This covers 9 crystals of four elements. For each one the table gives minimum direct gap and effective hole mass, calculated with r2SCAN in GPAW.

| crystal | structure | minimum direct gap (eV) | hole mass (mₑ) |
|---|---|---|---|
| TiNbSbO6 | P-1 | 2.6 | 1.08 |
| Mg2GeSnO6 | Cc | 2.9 | 4.43 |
| HfSnS3O | Cm | 0.8 | 1.02 |
| Si2Ge3SnN8 | Pm | 2.8 | 1.39 |
| La3Y3Ta2O14 | C2 | 4.3 | 2.10 |
| Al4GaInAs6 | C222 | 1.7 | 0.22 |
| TaPb2BiO6 | R-3 | 2.3 | 0.50 |
| ZnH2SO5 | P-1 | 5.2 | 1.75 |
| MgCdSn2O6 | R3 | 2.6 | 2.22 |

Mg2GeSnO6 has the largest effective hole mass, at 4.43 mₑ. Al4GaInAs6 has the smallest, at 0.22 mₑ. Crystals with a larger effective hole mass mostly have a larger minimum direct gap as well. It's a tendency, not a rule. ZnH2SO5 and Mg2GeSnO6 are a counterexample. With 4.43 mₑ against 1.75 mₑ, Mg2GeSnO6 has the larger effective hole mass. But its minimum direct gap is smaller: 2.9 eV, against 5.2 eV for ZnH2SO5.